### Crystals of space group P4/mmm, calculated elastic constant C13, net spin moment per atom and degree of spin polarisation near the Fermi level

For 7 crystals of space group P4/mmm, elastic constant C13, net spin moment per atom and degree of spin polarisation near the Fermi level were calculated with r2SCAN using the unnamed code. The results are listed below.

| crystal | C13 (GPa) | net moment per atom (μB) | degree of spin polarisation (%) |
|---|---|---|---|
| FeNiPd2 | 162.57 | 1.21 | 61 |
| TaAlCo2 | 151.70 | 0.50 | 90 |
| V2AlFe3 | 128.77 | 0.17 | 66 |
| CrMoC2 | 111.44 | 0.50 | 19 |
| Sc2AlCo | 73.59 | 0.20 | 12 |
| Gd4BiSbO4 | 36.58 | 2.80 | 3 |
| Gd4BiSbN4 | 33.76 | 2.46 | 55 |

The highest elastic constant C13 in the table belongs to FeNiPd2 at 162.57 GPa, the lowest to Gd4BiSbN4 at 33.76 GPa. Elastic constant C13 and degree of spin polarisation near the Fermi level tend to rise together: where elastic constant C13 is higher, degree of spin polarisation near the Fermi level is usually higher. Compare Sc2AlCo and Gd4BiSbN4: Sc2AlCo has the higher elastic constant C13 (73.59 GPa, 33.76 GPa), yet its degree of spin polarisation near the Fermi level of 12 % is lower than that of Gd4BiSbN4, 55 %.